We look at 6 crystals that contain nitrogen. Their density, band gap and electronic permittivity were calculated with r2SCAN. The code was the unnamed code.

```
crystal              density (g/cm³)  band gap (eV)  electronic relative permittivity
GePN3 (Amm2)                    4.11           1.22                             4.463
Si2Ge3SnN8 (Pm)                 4.85           2.70                             4.668
ZnGeN2 (P2_1/c)                 5.77           2.06                             5.364
B2AsN (Cm)                      4.86           2.17                             7.788
Y2Sc3AlIn2N8 (Pmm2)             5.80           1.32                             8.234
Ta2ZnCd3N6 (C2/m)               9.60           1.43                             9.941
```

The band gap ranges from 1.22 eV for GePN3 to 2.70 eV for Si2Ge3SnN8. Sorting by density gives no clear order in band gap. The two look unrelated in this set. Compare ZnGeN2 and Y2Sc3AlIn2N8. The density is almost equal (5.77 g/cm³, 5.80 g/cm³). The band gap is not (2.06 eV, 1.32 eV).